A table of volume per atom and formation energy for crystals that contain indium

Here we look at 12 crystals that contain indium. Their volume per atom and formation energy, as listed below, are results of calculations with PBEsol, performed in the unnamed plane-wave code. The mean atomic mass given in the table is not a result of the calculations. It follows directly from the chemical formula.

```
crystal             volume per atom (Å³)  mean atomic mass (u)  formation energy (eV/atom)
GaIn7Sb7P (Cm)                    32.499                 109.8                      -0.078
InAlSb2 (R-3m)                    25.291                  96.3                       0.009
In5Sb2AsP2 (R3m)                  29.514                  95.4                      -0.102
In5SbAs2P2 (Imm2)                 28.223                  90.8                      -0.151
Al2Ga2InSb4As (C2)                28.589                  87.0                      -0.129
InGeP (P6_3/mmc)                  20.864                  72.8                       0.283
GaIn5SbN5 (P3m1)                  17.085                  69.6                       0.012
Ga2InAsP2 (Imm2)                  22.545                  65.2                      -0.302
GaIn2As2P5 (R3m)                  22.773                  60.4                       0.003
InCu7O4 (C2/m)                    13.872                  52.0                      -0.395
YSc2In2N5 (R-3m)                  12.320                  47.8                      -1.089
Al2GaIn3N6 (P31m)                 13.056                  46.0                      -0.487
```

There is a general tendency for the mean atomic mass to be higher where the volume per atom is larger. The trend does not hold for Al2Ga2InSb4As and InAlSb2. Although the volume per atom of Al2Ga2InSb4As is larger (28.589 Å³ compared with 25.291 Å³), its mean atomic mass of 87.0 u is lower than the 96.3 u of InAlSb2.